**Calculated net spin moments per atom of crystals of three elements**

Below are the net spin moments per atom of 12 crystals of three elements, as calculated using r2SCAN in VASP. All structures were first relaxed at the PBE+U level. The mean atomic mass is not a calculated result: it follows directly from the chemical formula.

```
crystal            mean atomic mass (u)  net moment per atom (μB)
Fe4PtO5 (P2/m)                    49.85                       0.4
CsFe2O3 (C2/m)                    48.77                       0.2
Rb3CrF6 (Fm-3m)                   42.24                       0.3
TaCr3O8 (Pc)                      38.74                       0.6
Zn2Ni11O13 (Immm)                 37.86                       0.1
LuV3O9 (P2_1/m)                   36.29                       0.0
SrV7O12 (R-3)                     31.81                       0.7
V2Cr3O8 (P2_1)                    29.68                       0.9
Ca4Mn2O7 (Cmce)                   29.40                       0.0
V3FeO7 (R-3)                      29.15                       0.1
NiSO3 (Pnma)                      27.75                       0.0
Cr2SiO5 (Cmc2_1)                  26.51                       0.8
```

Splitting the table, the 4 crystals that contain chromium give a mean net spin moment per atom of 0.7 μB and the others 0.2 μB. In this table there is no clear relationship between net spin moment per atom and mean atomic mass.